For 17 crystals of space group P3m1 that contain phosphorus, the band gap, effective electron mass and effective hole mass were calculated with GLLB-SC in GPAW. The results follow. The crystal structures were relaxed beforehand with PBEsol.

```
crystal,band gap (eV),electron mass (mₑ),hole mass (mₑ)
In2AsP,0.7,0.043,0.11
GaBP2,0.7,0.316,0.33
B3SbAsP,0.8,0.312,0.27
AlBP2,0.9,0.297,0.43
GaBSbP,1.1,0.306,0.24
GaB2PN2,1.1,0.337,0.39
GaIn2P3,1.3,0.110,0.20
Ga2AsP,1.6,0.176,0.21
Mg3SbP,1.8,0.334,0.33
Ga2InP3,1.9,0.121,0.25
Al4Ga4AsP7,2.0,0.337,0.31
AlGaAsP,2.0,0.338,0.25
Mg3AsP,2.4,0.350,0.32
Al2GaAsP2,2.4,0.344,0.32
AlGa2P3,2.6,0.389,0.28
Al2GaP3,2.7,0.348,0.33
Al2AsP,2.9,0.331,0.39
```

Crystals with a larger effective electron mass tend to have a larger band gap as well. An exception is GaBP2. With a larger effective electron mass than GaIn2P3 (0.316 mₑ and 0.110 mₑ), it has the smaller band gap (0.7 eV and 1.3 eV).